### Calculated heat capacity at 300 K, maximum zone-centre phonon frequency without LO shift and lattice parameter c for crystals with the hcp structure

UPET was used with PET-OMAD-S for all entries. The table holds heat capacity at 300 K, maximum zone-centre phonon frequency without LO shift and lattice parameter c. It covers 8 crystals with the hcp structure.

\begin{tabular}{lrrr}
\hline
crystal & isobaric heat capacity at 300 K (J/(K·mol of atoms)) & max. phonon at Γ, no LO shift (cm⁻¹) & c (Å) \\
\hline
Be & 15.92 & 701.32 & 3.5511 \\
Mg & 24.44 & 250.52 & 5.1524 \\
Ti & 23.33 & 227.71 & 4.5847 \\
Tc & 24.07 & 191.89 & 4.3606 \\
Sc & 23.98 & 189.99 & 5.0767 \\
Zr & 24.28 & 161.17 & 5.1105 \\
Y & 24.54 & 122.02 & 5.5825 \\
Ba & 25.14 & 67.82 & 7.1126 \\
\hline
\end{tabular}

The top value of the heat capacity at 300 K belongs to Ba: 25.14 J/(K·mol of atoms). The bottom value belongs to Be: 15.92 J/(K·mol of atoms). A higher heat capacity at 300 K mostly goes with a larger lattice parameter c. The link is not strict. Tc and Ti break this trend. Tc has the higher heat capacity at 300 K of the two, 24.07 J/(K·mol of atoms) against 23.33 J/(K·mol of atoms). Yet its lattice parameter c is smaller: 4.3606 Å against 4.5847 Å.